## How crystals that contain silicon compare in basal-plane lattice thermal conductivity at 300 K and maximum zone-centre phonon frequency without LO shift

Each of the 9 crystals that contain silicon in this table comes with its basal-plane lattice thermal conductivity at 300 K and maximum zone-centre phonon frequency without LO shift, as calculated with PET-OMAD-S in UPET 0.3.1.

```
crystal,basal-plane lattice thermal conductivity at 300 K (W/(m K)),"max. phonon at Γ, no LO shift (cm⁻¹)"
SiO2 (rutile),65,910.7
SiGe2 (I4_1/amd),53,391.5
Si7Ge5 (P3m1),45,479.0
Si3Sn (R3m),38,452.8
Si3Ge11 (R3m),32,389.0
Mg3ZnSi2O8 (R-3m),11,801.1
SiO2 (I-42d),11,1091.4
SiO2 (P3_221),4,1124.9
CdAg2SiSe4 (I-42m),1,397.3
```

There is no clear trend linking maximum zone-centre phonon frequency without LO shift and basal-plane lattice thermal conductivity at 300 K among these crystals. Take SiGe2 and CdAg2SiSe4. Their maximum zone-centre phonon frequencies without LO shift are almost equal, at 391.5 cm⁻¹ and 397.3 cm⁻¹, while their basal-plane lattice thermal conductivities at 300 K, at 53 W/(m K) and 1 W/(m K), are clearly different.